**Point defects in crystals that contain tin: distance to the site's neighbours and change in volume per atom**

Unnamed-code calculations with r2SCAN+rVV10 provided the distance to the site's neighbours and change in volume per atom of the 8 point defects in crystals that contain tin in the table.

<table>
<tr><th>crystal</th><th>crystal structure</th><th>defect</th><th>mean distance to neighbours (Å)</th><th>change in volume (%)</th></tr>
<tr><td>PtSn2</td><td>fluorite</td><td>Au-doped, cell of 24 atoms</td><td>2.8569</td><td>1.36</td></tr>
<tr><td>SnS2</td><td>CdI2 type</td><td>11.1% Ga, +1.6% biaxial strain in the (0001) plane</td><td>2.5142</td><td>-3.82</td></tr>
<tr><td>Si2Ge3Sn</td><td>P3m1</td><td>25% B</td><td>2.2457</td><td>-6.10</td></tr>
<tr><td>Nb3Sn</td><td>Pm-3n</td><td>Cd-doped, cell of 32 atoms</td><td>2.9651</td><td>-0.16</td></tr>
<tr><td>Cu2ZnSnSe4</td><td>I-4</td><td>Ag-doped, cell of 32 atoms</td><td>2.5548</td><td>-1.02</td></tr>
<tr><td>MgAg2SnTe4</td><td>I-42m</td><td>In-doped, cell of 40 atoms</td><td>2.8332</td><td>0.77</td></tr>
<tr><td>ZnSnP2</td><td>I-42d</td><td>Pd-doped, cell of 32 atoms</td><td>2.3316</td><td>-2.12</td></tr>
<tr><td>Si2Sn</td><td>P3m1</td><td>Al-doped, cell of 48 atoms</td><td>2.4835</td><td>0.30</td></tr>
</table>

- Of the crystals listed, Cd-doped Nb3Sn has the largest distance to the site's neighbours (2.9651 Å) and Si2Ge3Sn with 25% B the smallest (2.2457 Å).
- A larger distance to the site's neighbours tends to accompany a larger change in volume per atom, though not in every case.
- Cd-doped Nb3Sn departs from this tendency: its distance to the site's neighbours is larger than that of In-doped MgAg2SnTe4 (2.9651 Å against 2.8332 Å), yet its change in volume per atom is smaller (-0.16 % against 0.77 %).